All values in the table come from PBE calculations in VASP, and they cover the effective electron mass and Poisson's ratio of 12 crystals that contain titanium.

| crystal | structure | electron mass (mₑ) | Poisson's ratio |
|---|---|---|---|
| Sc2Ti2O7 | Fd-3m | 1.2 | 0.2881 |
| CaTiSO2 | P4/mmm | 0.5 | 0.2477 |
| BaSrTi2O6 | Fm-3m | 0.6 | 0.2332 |
| BaSr2TiSn2O9 | P-3m1 | 0.4 | 0.2476 |
| LaTi2TaO8 | I-4m2 | 1.1 | 0.3592 |
| Ti4Ni3PtSi4 | P-43m | 0.9 | 0.2740 |
| TiNiSi | half-Heusler | 0.9 | 0.2533 |
| Ba2SrTi3O9 | P3m1 | 1.3 | 0.3209 |
| TiO2 | Fd-3m | 1.0 | 0.4105 |
| CaTiTeO2 | P4/mmm | 0.4 | 0.2711 |
| Sr2TiSnO6 | P4/mmm | 0.4 | 0.2438 |
| Ti4NiPt3Si4 | P-43m | 1.4 | 0.3036 |

Looking at Poisson's ratio, TiO2 comes out highest at 0.4105 and BaSrTi2O6 lowest at 0.2332. Broadly speaking, a crystal with a larger effective electron mass also has a higher Poisson's ratio, but the pattern is not strict. BaSrTi2O6 doesn't follow this. Its effective electron mass is larger than that of CaTiTeO2 (0.6 mₑ against 0.4 mₑ), yet its Poisson's ratio, 0.2332, is lower than the 0.2711 of CaTiTeO2. The same goes for Ti4NiPt3Si4 compared with TiO2. Its effective electron mass is larger, 1.4 mₑ versus 1.0 mₑ, but its Poisson's ratio, at 0.3036, is lower than the 0.4105 of TiO2.